### Surface energy, ionisation energy and electron affinity for a set of films with (100) faces that contain oxygen

The table lists the surface energy, ionisation energy and electron affinity of 11 films with (100) faces that contain oxygen, calculated with PBE in GPAW 26.7.0.

| crystal | crystal structure | film | surface energy (J/m²) | ionisation energy (eV) | electron affinity (eV) |
|---|---|---|---|---|---|
| CaLaAlO4(100) | I4mm | 5.6 Å | 1.3 | 3.970 | 1.915 |
| SrHfO3(100) | I4/mcm | 8.7 Å | 1.2 | 5.894 | 2.314 |
| CaHfTeO2(100) | I4mm | 3.8 Å | 0.5 | 4.339 | 2.682 |
| YZnAsO(100) | P4/nmm | 5.9 Å | 1.0 | 3.490 | 3.138 |
| YNbO4(100) | P2_1 | 15.6 Å | 0.8 | 6.781 | 3.908 |
| CdSiO3(100) | C2/m | 20.2 Å | 0.1 | 6.970 | 4.909 |
| HfTiO4(100) | P-42_1m | 7.1 Å | 0.9 | 7.580 | 5.021 |
| TiO2(100) | P4_2/mnm | 9.3 Å | 0.6 | 7.677 | 5.226 |
| AlIn2Cu3O6(100) | C2/m | 21.4 Å | 1.6 | 5.666 | 5.506 |
| SnSiO4(100) | P2_1 | 13.9 Å | 0.3 | 8.080 | 5.562 |
| SnO2(100) | rutile | 12.0 Å | 1.1 | 7.999 | 6.621 |

The largest electron affinity belongs to SnO2(100), at 6.621 eV. The smallest electron affinity belongs to CaLaAlO4(100), at 1.915 eV. There is a general trend in the table. When the ionisation energy is higher, the electron affinity is in most cases larger as well. Compare CdSiO3(100) with AlIn2Cu3O6(100): the ionisation energy is higher for CdSiO3(100) (6.970 eV) than for AlIn2Cu3O6(100) (5.666 eV), while the electron affinity of CdSiO3(100) (4.909 eV) is smaller than that of AlIn2Cu3O6(100) (5.506 eV). This is an exception to the tendency. SrHfO3(100) and YZnAsO(100) also go against the tendency. The ionisation energy of SrHfO3(100) is higher, 5.894 eV compared with 3.490 eV, but its electron affinity is smaller, with 2.314 eV against 3.138 eV for YZnAsO(100).